GFN1-xTB calculations with tblite were performed for 12 oxygen-doped crystals that contain nitrogen, and the resulting distance to the site's neighbours and change in volume per atom are given in the table.

| crystal | crystal structure | defect | mean distance to neighbours (Å) | change in volume (%) |
|---|---|---|---|---|
| Ti2N | P4_2/mnm | O-doped, cell of 24 atoms | 2.11 | 0.404 |
| B2PN | Cm | O-doped, cell of 24 atoms | 1.95 | 3.793 |
| Ti2CN | I4_1/amd | O-doped, cell of 32 atoms | 2.18 | 0.465 |
| Ti4C3N | Pm-3m | O-doped, cell of 32 atoms | 2.18 | 0.352 |
| Ti6C5N | C2/m | O-doped, cell of 36 atoms | 2.18 | 0.096 |
| Ti5C2N3 | C2/m | O-doped, cell of 30 atoms | 2.17 | 0.096 |
| BN | Fmm2 | O-doped, cell of 24 atoms | 1.47 | -4.874 |
| TiN | NiAs type | O-doped, cell of 36 atoms | 2.13 | 0.343 |
| HfTi5N6 | C2/m | O-doped, cell of 24 atoms | 2.15 | 0.452 |
| Ti4CN3 | P4/mmm | O-doped, cell of 32 atoms | 2.17 | 0.475 |
| Si3N4 | I-43d | O-doped, cell of 28 atoms | 1.88 | 1.365 |
| Ti8N5 | P-4m2 | O-doped, cell of 26 atoms | 2.12 | 0.337 |

The mean distance to the site's neighbours is 2.15 Å for the 9 members that contain titanium and 1.77 Å for the remainder of the set. The distances to the site's neighbours are not ordered in any evident manner by the changes in volume per atom.